# Calculated ionisation energy, electron affinity and band gap of films with (100) faces

In the table I have put together the ionisation energy, electron affinity and band gap of 8 films with (100) faces. I calculated every value myself in VASP 6.6.1 at the TPSS level. The crystal structures used here had already been relaxed with PBEsol.

| crystal | crystal structure | film | ionisation energy (eV) | electron affinity (eV) | band gap (eV) |
|---|---|---|---|---|---|
| HfTiO4(100) | Pmn2_1 | 3.9 Å | 7.61 | 3.162 | 4.4 |
| SiGeO4(100) | P2_1 | 4.4 Å | 8.43 | 4.104 | 4.3 |
| HfO2(100) | – | 7 Å, O at the surface | 5.72 | 1.883 | 3.8 |
| ZnCl2(100) | Pna2_1 | 9.6 Å | 7.17 | 3.584 | 3.6 |
| ZrO2(100) | P4_2/nmc | 8.9 Å | 5.05 | 1.859 | 3.2 |
| HgCdTe2(100) | Pmn2_1 | 9.2 Å | 5.23 | 3.863 | 1.4 |
| Zr2SeO3(100) | – | 10 Å, Se at the surface | 5.76 | 4.985 | 0.8 |
| Ga3In2As4P(100) | I-4m2 | 6.1 Å | 4.89 | 4.657 | 0.2 |

There is a rough trend in the table. The crystals with a larger band gap usually also have a higher ionisation energy. I noticed at least one case that does not fit. With 3.2 eV, the band gap of ZrO2(100) is larger than the 0.8 eV of Zr2SeO3(100), but the ionisation energy of ZrO2(100) is lower, at 5.05 eV against 5.76 eV. Averaged over the 5 crystals that contain oxygen, the band gap is 3.3 eV. For the remaining crystals the average is 1.7 eV.